The table below holds calculated values of gap between filled and empty levels, substitution energy and distance to the site's neighbours for 9 tellurium-doped crystals that contain selenium. All of them come from PBE runs in GPAW 26.7.0.

```
crystal	crystal structure	defect	gap between filled and empty levels (eV)	substitution energy (eV)	mean distance to neighbours (Å)
Pb2SeS	R-3m	Te-doped, cell of 28 atoms	0.43	0.5	3.200
Hf2Si2SeS	P4mm	Te-doped, cell of 24 atoms	0.00	1.5	2.942
ZrSeS	Imma	Te-doped, cell of 24 atoms	0.00	0.8	2.916
Sn2SeS3	R-3m	Te-doped, cell of 24 atoms	0.37	0.7	2.903
In2SeS	–	Te-doped, sheet, cell of 36 atoms	1.52	0.5	2.826
GeSe	–	Te-doped, sheet, cell of 36 atoms	1.11	0.4	2.817
Ge2SeS3	–	Te-doped, sheet, cell of 36 atoms	0.14	0.6	2.757
ZnCdSe2	P3m1	Te-doped, cell of 36 atoms	0.55	0.6	2.731
NbCu3Se4	P-43m	Te-doped, cell of 32 atoms	1.30	0.5	2.619
```

In most pairs of crystals, the one with the higher substitution energy has the smaller gap between filled and empty levels. Te-doped In2SeS breaks the pattern relative to Te-doped GeSe. Its substitution energy is higher (0.5 eV against 0.4 eV), and still its gap between filled and empty levels is larger (1.52 eV against 1.11 eV). Averaged over the 6 crystals that contain sulfur, the gap between filled and empty levels is 0.41 eV. The remaining crystals average 0.99 eV. The defects are neutral, and their energies refer to atoms exchanged with the pure elements.